Using PBEsol as implemented in Quantum ESPRESSO, the work function and density of states near the Fermi level were calculated for 12 films that contain tin. The results are shown below.

| crystal | crystal structure | film | work function (eV) | DOS within 0.2 eV of the Fermi level (states/eV per atom) |
|---|---|---|---|---|
| HfSn(11-20) | R-3m | 9.6 Å | 3.63 | 0.8 |
| BaZn2Sn2(100) | – | 7 Å, Ba at the surface | 3.90 | 0.4 |
| CdNiSnPb(10-10) | – | 7 Å, Pb at the surface | 3.97 | 0.7 |
| Ni3Sn2Bi2(001) | C2/m | 5.2 Å | 4.13 | 0.6 |
| Ti3AlGaSn(100) | – | 8 Å, Sn at the surface | 4.13 | 1.0 |
| SiSn3(110) | I-42d | 8.4 Å | 4.25 | 0.4 |
| Ge2Sn(100) | C2/m | 18.9 Å, H-capped | 4.26 | 0.0 |
| PtSn4(001) | Ccce | 12.8 Å | 4.31 | 0.5 |
| Zn2Ni3Sn2(001) | C2/m | 14.1 Å | 4.31 | 0.5 |
| Cu2AgSn(100) | – | 9 Å, Sn at the surface | 4.59 | 0.3 |
| SnP(100) | – | 12 Å, Sn at the surface | 4.73 | 0.3 |
| WSnO4(100) | Cmmm | 13.6 Å | 6.12 | 0.3 |

Crystals with a larger work function mostly have a lower density of states near the Fermi level. Check Ni3Sn2Bi2(001) and BaZn2Sn2(100) for yourself. Ni3Sn2Bi2(001) has the larger work function (4.13 eV, against 3.90 eV for BaZn2Sn2(100)), yet its density of states near the Fermi level (0.6 states/eV per atom) is higher than that of BaZn2Sn2(100) (0.4 states/eV per atom). The work function ranges from 3.63 eV for HfSn(11-20) up to 6.12 eV for WSnO4(100).